Calculated values of distance to the site's neighbours and change in volume per atom across point defects in crystals that contain yttrium

The data set covers 10 point defects in crystals that contain yttrium. For each of them the distance to the site's neighbours and change in volume per atom were calculated in VASP 6.6.1 with r2SCAN, and the results are listed in the table.

```
crystal    crystal structure                      defect  mean distance to neighbours (Å)  change in volume (%)
Ba2YCu3O7               Pmmm                    14.3% Cl                            2.375                17.804
YS                 rock salt                      25% Se                            2.793                 3.448
YSc6N7                  C2/m                     7.14% S                            2.460                 3.372
YSc2Al2N5                R3m  Hf-doped, cell of 40 atoms                            2.199                -0.180
YMgTl                  P-62m                    11.1% Al                            3.258                -0.703
Y3InC                  Pm-3m                       25% N                            2.444                -1.615
Y2ScInN4                 R3m  Ti-doped, cell of 32 atoms                            2.215                -1.651
YMg                CsCl type  Ag-doped, cell of 32 atoms                            3.116                -1.792
YN                 rock salt  Hf-doped, cell of 32 atoms                            2.304                -1.861
YSn3              Cu3Au type                      25% Hf                            3.238                -1.896
```

Among the crystals listed, the largest change in volume per atom belongs to Ba2YCu3O7 with 14.3% Cl (17.804 %) and the smallest change in volume per atom to YSn3 with 25% Hf (-1.896 %). In this table, the change in volume per atom and the distance to the site's neighbours show no clear relation to each other. The change in volume per atom hardly separates Hf-doped YN (-1.861 %) from YSn3 with 25% Hf (-1.896 %), while the distance to the site's neighbours does: 2.304 Å against 3.238 Å.